## Calculated density of states near the Fermi level, maximum atomic spin moment and degree of spin polarisation near the Fermi level of crystals of space group Amm2

We calculated the density of states near the Fermi level, maximum atomic spin moment and degree of spin polarisation near the Fermi level of 10 crystals of space group Amm2 with r2SCAN, using VASP, and collected the results in the table below. Unlike the other columns, the mean atomic mass is simply worked out from the formula.

```
crystal       DOS within 0.2 eV of the Fermi level (states/eV per atom)  max. spin moment of an atom (μB)  degree of spin polarisation (%)  mean atomic mass (u)
FeCo2NiB4                                                         0.374                             1.189                              6.4                 34.46
Ti3Al2Ni2Cu3                                                      0.750                             0.647                              6.6                 50.56
Co5IrWMo                                                          0.526                             1.135                             12.2                 95.83
V2Co4Si3Ge                                                        0.757                             2.011                             21.2                 49.45
CoPd3Ge2                                                          0.531                             2.011                             23.2                 87.24
Mn5FeSi2                                                          0.659                             3.135                             34.8                 48.34
Co5PtSi3                                                          0.504                             1.405                             65.6                 63.78
MgCu3O4                                                           0.607                             0.610                             72.7                 34.87
CoNi2Pd3                                                          0.959                             2.226                             73.7                 82.60
InCuSn2O6                                                         0.265                             0.093                             84.2                 51.18
```

Looking at the degree of spin polarisation near the Fermi level, InCuSn2O6 comes out on top with 84.2 %, and FeCo2NiB4 comes last with 6.4 %. In this table there is no clear relation between the degree of spin polarisation near the Fermi level and the mean atomic mass.